The table contains 7 crystals that contain tungsten together with their mean nearest-neighbour distance and density, which were calculated with HSE06 in the unnamed code. The column with the mean atomic mass was added from the formulas and was not an output of the calculations.

| crystal | mean nearest-neighbour distance (Å) | density (g/cm³) | mean atomic mass (u) |
|---|---|---|---|
| HfW2 (cubic Laves) | 2.836 | 16.63 | 182.06 |
| W3Mo (Fm-3m) | 2.735 | 17.07 | 161.87 |
| TiW3 (Fm-3m) | 2.733 | 15.84 | 149.85 |
| WMo (CsCl type) | 2.727 | 14.88 | 139.90 |
| TaWMo2Si4Ge4 (Imm2) | 2.639 | 9.25 | 79.96 |
| WMoSi2Ge2 (Amm2) | 2.610 | 9.45 | 80.20 |
| ErWO4 (Cmmm) | 1.993 | 8.94 | 69.18 |

The largest mean nearest-neighbour distance in the table was found for HfW2, at 2.836 Å, while the smallest mean nearest-neighbour distance was that of ErWO4, at 1.993 Å. Crystals with a higher mean atomic mass tended to have a larger mean nearest-neighbour distance as well. WMoSi2Ge2 and TaWMo2Si4Ge4 went against this. With 80.20 u, WMoSi2Ge2 had a higher mean atomic mass than TaWMo2Si4Ge4, which had 79.96 u. Even so, the mean nearest-neighbour distance of WMoSi2Ge2, 2.610 Å, was smaller than that of TaWMo2Si4Ge4, 2.639 Å.